**Calculated distance to the site's neighbours, change in volume per atom and maximum gap near the Fermi level of point defects in crystals that contain sulfur**

Listed are 14 point defects in crystals that contain sulfur with their distance to the site's neighbours, change in volume per atom and maximum gap near the Fermi level, as calculated with r2SCAN+D3(BJ) in the unnamed plane-wave code.

```
crystal     crystal structure                                            defect  mean distance to neighbours (Å)  change in volume (%)  max. gap near the Fermi level (eV)
InSbTe2S                  R3m                         P-doped, cell of 35 atoms                             2.59                  -1.7                                 0.4
Cd8TeSe3S4                 Pm                         P-doped, cell of 32 atoms                             2.49                  -1.1                                 0.9
Zn5HgSeS5                P3m1                         P-doped, cell of 48 atoms                             2.30                   0.0                                 1.4
MoSeS                     R3m  6.25% Cl, −3% biaxial strain in the (0001) plane                             2.47                   0.3                                 1.1
GaS                      R-3m                        Hg-doped, cell of 28 atoms                             2.56                   0.4                                 1.7
CuBS2                   I-42d                        Zn-doped, cell of 40 atoms                             2.30                   0.5                                 1.8
W2SeS3                  P-3m1                                          16.7% As                             2.60                   0.8                                 0.6
WMoSe2S2                 P3m1                        Te-doped, cell of 48 atoms                             2.69                   0.9                                 0.7
AlGa7Se5S3               P3m1                        In-doped, cell of 48 atoms                             2.54                   0.9                                 1.6
In2S3                    R-3c                        Bi-doped, cell of 40 atoms                             2.76                   1.5                                 1.0
HfS3                   P2_1/m                        Sb-doped, cell of 32 atoms                             2.87                   2.2                                 0.3
SiS2                   P2_1/c                        Sb-doped, cell of 36 atoms                             2.48                   3.1                                 1.7
As2S3                    C2/m                                            25% Sn                             2.60                   3.6                                 0.2
CuCSN                     R3m                        Br-doped, cell of 32 atoms                             1.78                   3.7                                 1.2
```

A larger distance to the site's neighbours tends to go with a smaller maximum gap near the Fermi level. The tendency does not hold for Hg-doped GaS and MoSeS with 6.25% Cl: the distance to the site's neighbours of Hg-doped GaS is larger (2.56 Å against 2.47 Å), while its maximum gap near the Fermi level is larger (1.7 eV against 1.1 eV). Of the crystals listed, Sb-doped HfS3 has the largest distance to the site's neighbours (2.87 Å) and Br-doped CuCSN the smallest distance to the site's neighbours (1.78 Å). The distance to the site's neighbours of Hg-doped GaS (2.56 Å) is close to that of As2S3 with 25% Sn (2.60 Å), while the maximum gap near the Fermi level is 1.7 eV and 0.2 eV respectively.